Worked example: net spin moments per atom of crystals of three elements

The table below lists the calculated net spin moments per atom of 8 crystals of three elements, obtained with HSE06+D3(BJ) in the unnamed plane-wave code. Structural relaxation was not part of these runs: it had been done before with PBEsol. Keep in mind that the mean atomic mass follows from the formula alone.

| crystal | structure | net moment per atom (μB) | mean atomic mass (u) |
|---|---|---|---|
| LaHo3N4 | Pm-3m | 1.500 | 86 |
| Ho3YN4 | Pm-3m | 1.500 | 80 |
| Pr2SeO2 | P-3m1 | 0.800 | 79 |
| CsVBr3 | P6_3/mmc | 0.600 | 85 |
| CaRuO3 | Pnma | 0.400 | 38 |
| NbVO4 | Imm2 | 0.333 | 35 |
| MoSnO4 | Cmmm | 0.333 | 46 |
| ScTiO3 | R-3c | 0.200 | 28 |

The 5 crystals that contain oxygen have a mean net spin moment per atom of 0.413 μB. The others average 1.200 μB. Net spin moment per atom and mean atomic mass tend to move together here, a larger net spin moment per atom mostly coming with a higher mean atomic mass. Ho3YN4 runs against this trend. Its net spin moment per atom is larger than that of CsVBr3 (1.500 μB against 0.600 μB), yet its mean atomic mass is lower (80 u against 85 u).